Results for crystals of space group C2/m that contain sulfur: band gap and mean nearest-neighbour distance

This table holds the calculated band gap and mean nearest-neighbour distance of 11 crystals of space group C2/m that contain sulfur. The calculations were done in VASP 6.6.1 at the r2SCAN level. No calculation is involved in the mean atomic mass. It is fixed by the formula.

| crystal | band gap (eV) | mean nearest-neighbour distance (Å) | mean atomic mass (u) |
|---|---|---|---|
| Pb10SeS9 | 0.7 | 2.976 | 122 |
| Sn6Te2SeS3 | 0.0 | 2.861 | 95 |
| Hg4SeS3 | 0.0 | 2.744 | 122 |
| Sr6Si2SO | 0.9 | 2.724 | 63 |
| Cd4SeS3 | 0.3 | 2.723 | 78 |
| Cd3TeS2 | 0.0 | 2.715 | 88 |
| Zn4Te2SeS | 0.0 | 2.643 | 78 |
| Li2YScS4 | 2.1 | 2.611 | 34 |
| Ge3SnS4 | 0.0 | 2.594 | 58 |
| Ti5TlS8 | 0.0 | 2.492 | 50 |
| Ti5S8 | 0.0 | 2.421 | 38 |

Pb10SeS9 has the largest mean nearest-neighbour distance of all entries (2.976 Å), while Ti5S8 has the smallest (2.421 Å). In most cases, the crystal with the higher mean atomic mass also has the larger mean nearest-neighbour distance. This does not hold for Cd3TeS2 and Sr6Si2SO. The mean atomic mass of Cd3TeS2 is higher (88 u against 63 u), but its mean nearest-neighbour distance of 2.715 Å is smaller than the 2.724 Å of Sr6Si2SO.